### Values of change in volume per atom and distance to the site's neighbours in hafnium-doped crystals that contain oxygen

The table lists the change in volume per atom and distance to the site's neighbours of 8 hafnium-doped crystals that contain oxygen, calculated with MACE-MPA-0+D3(BJ) in MACE.

\begin{tabular}{lrrrr}
\hline
crystal & crystal structure & defect & change in volume (\%) & mean distance to neighbours (Å) \\
\hline
Ga2O3 & C2/m & Hf-doped, cell of 30 atoms & 2.555 & 2.086 \\
YVO4 & I4\_1/amd & Hf-doped, cell of 36 atoms & 2.168 & 1.937 \\
Ba2ZrTiO6 & Fm-3m & Hf-doped, cell of 40 atoms & 1.800 & 2.063 \\
ScVO4 & I4\_1/amd & Hf-doped, cell of 48 atoms & 1.609 & 1.942 \\
NaNbO3 & R3c & Hf-doped, cell of 30 atoms & 0.659 & 2.000 \\
Sc2Si2O7 & C2/m & Hf-doped, cell of 33 atoms & -0.248 & 2.088 \\
BaSrZr2O6 & I-42m & Hf-doped, cell of 40 atoms & -0.396 & 2.092 \\
BaZrO3 & cubic perovskite & Hf-doped, cell of 35 atoms & -0.511 & 2.092 \\
\hline
\end{tabular}

Crystals with a larger change in volume per atom generally have a smaller distance to the site's neighbours. Take Hf-doped Ga2O3 and Hf-doped ScVO4. The change in volume per atom of Hf-doped Ga2O3 is larger, 2.555 % against 1.609 %, but its distance to the site's neighbours, 2.086 Å, is larger than that of Hf-doped ScVO4, 1.942 Å. Averaged over the 3 crystals that contain zirconium, the distance to the site's neighbours is 2.082 Å, compared with 2.011 Å for the remaining entries.